### Table of formation energies for crystals that contain iron

Calculations with PBEsol, performed in ABINIT, yield the formation energies of the 19 crystals that contain iron listed below. The mean atomic mass is determined by the formula alone and requires no calculation. The calculations do not show which of these crystals can actually be prepared. Some have been described only theoretically.

```
crystal               formation energy (eV/atom)  mean atomic mass (u)
CaMgFeH6 (F-43m)                          −0.475                 14.03
Li3FeN2 (Ibam)                            −0.496                 17.45
NaLiFe2F6 (Amm2)                          −2.197                 25.56
Fe2O3 (R-3c)                              −1.274                 31.94
SrFeNO2 (P4/mmm)                          −1.341                 37.89
SrFeSiO2 (P4/mmm)                         −0.714                 40.71
FeSi (P2_13)                              −0.637                 41.97
FeSi (NiAs type)                          −0.452                 41.97
VAlFe2 (Heusler)                          −0.467                 47.40
Fe4Si3Ge (R3)                             −0.504                 47.53
Fe3Si (Fm-3m)                             −0.384                 48.91
MnFe (CsCl type)                           0.083                 55.39
Fe2Ni (antifluorite)                       0.538                 56.79
FeNi (P4/mmm)                             −0.067                 57.27
GaFe3 (Fm-3m)                             −0.117                 59.31
Fe4Si3Pb (R3)                             −0.110                 64.35
Fe3Sn (Fm-3m)                              0.058                 71.56
HfFeB (P-62m)                             −0.627                 81.72
FePt (CsCl type)                          −0.012                125.46
```

The highest formation energy in the table belongs to Fe2Ni, with 0.538 eV/atom, and the lowest to NaLiFe2F6, with −2.197 eV/atom. Crystals with a higher formation energy tend to have a higher mean atomic mass as well.

The tendency does not hold for Fe3Si and HfFeB. With a formation energy of −0.384 eV/atom, Fe3Si exceeds HfFeB (−0.627 eV/atom), but the mean atomic mass of Fe3Si, 48.91 u, is lower than that of HfFeB, 81.72 u. The mean formation energy is −1.110 eV/atom over the 3 crystals that contain oxygen and −0.367 eV/atom over the remaining ones.